Values for electron affinity and surface energy of 7 films with (100) faces come from PBEsol calculations run in VASP 6.6.1.

```
crystal,crystal structure,film,electron affinity (eV),surface energy (J/m²)
ZrHfSe4(100),I-4m2,7.9 Å,5.1,0.394
HfTiO4(100),P2_1,14.6 Å,5.0,1.437
ZnCd2S3(100),C2,12.0 Å,4.3,0.452
Ga4InAs5(100),I-4,9.1 Å,4.1,0.925
YNbO4(100),P2_1,10.2 Å,4.1,1.046
BaSeS3(100),P2_1/m,21.7 Å,3.8,0.317
MgZnO2(100),Pmn2_1,8.2 Å,3.6,1.250
```

At 1.437 J/m², the surface energy of HfTiO4(100) is the highest here. The surface energy of BaSeS3(100), 0.317 J/m², is the lowest. There is no clear relation between the electron affinity and the surface energy in this table.